The table lists the longitudinal speed of sound, transverse speed of sound and bulk modulus of 9 crystals of space group Fm-3m, calculated with PBEsol in VASP.

```
crystal,longitudinal speed of sound (km/s),transverse speed of sound (km/s),bulk modulus (GPa)
BaTi2PbO6,6.74,3.862,184.25
Mg2RuH6,6.56,3.939,81.59
Cs3Rb,1.29,0.629,2.26
Ni7Sb,5.67,2.840,207.28
Sr6TiO8,6.18,3.607,97.69
Cs2GaAgF6,3.56,1.593,51.51
CrMo3,6.69,3.537,275.93
LiAg7,3.95,1.947,102.17
GaPt7,4.28,1.901,270.06
```

Transverse speed of sound and longitudinal speed of sound tend to rise together, with a higher transverse speed of sound mostly paired with a higher longitudinal speed of sound. Compare Mg2RuH6 with BaTi2PbO6: transverse speed of sound 3.939 km/s against 3.862 km/s, longitudinal speed of sound 6.56 km/s against 6.74 km/s. The transverse speed of sound of Mg2RuH6 is higher, and still its longitudinal speed of sound is lower.